Crystals that contain chlorine and their calculated longitudinal speed of sound, elastic constant C44 and elastic constant C13

The following table gives longitudinal speed of sound, elastic constant C44 and elastic constant C13 for 13 crystals that contain chlorine. The values were obtained from r2SCAN calculations performed with VASP.

| crystal | structure | longitudinal speed of sound (km/s) | C44 (GPa) | C13 (GPa) |
|---|---|---|---|---|
| K2PdCl4 | P4/mmm | 3.2 | 8.2 | 9 |
| K2PtCl4 | P4/mmm | 2.9 | 8.2 | 9 |
| K2NiCl4 | P4/mmm | 3.5 | 9.2 | 10 |
| CsClO3 | R3m | 3.0 | 10.3 | 12 |
| CsGeI2Cl | P4/mmm | 3.1 | 12.7 | 12 |
| KTlCl2 | P-3m1 | 2.8 | 12.8 | 16 |
| Sn2SbCl | P-6m2 | 3.2 | 13.6 | 31 |
| RbClO3 | R3m | 3.4 | 13.7 | 15 |
| KClO3 | R3m | 3.8 | 16.3 | 16 |
| Mg4AsBr3Cl2 | P-62m | 4.1 | 17.2 | 14 |
| YBi2ClO4 | P4/mmm | 4.2 | 23.4 | 32 |
| LuBi2ClO4 | P4/mmm | 4.0 | 25.9 | 33 |
| ThNCl | P4/nmm | 4.3 | 30.3 | 61 |

The highest longitudinal speed of sound in the table belongs to ThNCl (4.3 km/s). The lowest belongs to KTlCl2 (2.8 km/s). As a rule, though not without exception, the crystals with a higher longitudinal speed of sound also show a higher elastic constant C44. The tendency does not hold for K2PdCl4 compared with KTlCl2. Although the longitudinal speed of sound of K2PdCl4 is higher, 3.2 km/s as opposed to 2.8 km/s, its elastic constant C44 of 8.2 GPa is lower than the 12.8 GPa of KTlCl2.